We calculated volume per atom, band gap and effective hole mass for 8 crystals that contain cadmium. The method was SCAN. The program was VASP. The results are listed below.

| crystal | structure | volume per atom (Å³) | band gap (eV) | hole mass (mₑ) |
|---|---|---|---|---|
| CsLuCdS3 | Cmcm | 27.8 | 3.176 | 0.737 |
| Sc2CdS4 | I-4 | 26.5 | 2.689 | 2.457 |
| Cd4Te3Se | P3m1 | 33.2 | 0.671 | 0.207 |
| MgCd2S3 | Imm2 | 24.2 | 2.196 | 0.508 |
| MgCd2Te3 | Imm2 | 34.3 | 1.608 | 0.278 |
| Ga2CdS4 | spinel | 20.1 | 1.919 | 0.692 |
| NaCdCuTe2 | P-4m2 | 28.1 | 0.556 | 0.211 |
| Zr2CdHgS6 | R32 | 22.5 | 1.144 | 0.774 |

The band gap ranges from 0.556 eV for NaCdCuTe2 to 3.176 eV for CsLuCdS3. A larger band gap tends to go with a larger effective hole mass.

MgCd2S3 and Zr2CdHgS6 are one exception to this. The band gap of MgCd2S3 is larger (2.196 eV against 1.144 eV). Its effective hole mass is smaller (0.508 mₑ against 0.774 mₑ). The mean band gap is 2.225 eV for the 5 crystals that contain sulfur. For the remaining crystals it is 0.945 eV.

Some crystals in this set exist only on paper. Calculations of this kind cannot tell which ones can be made.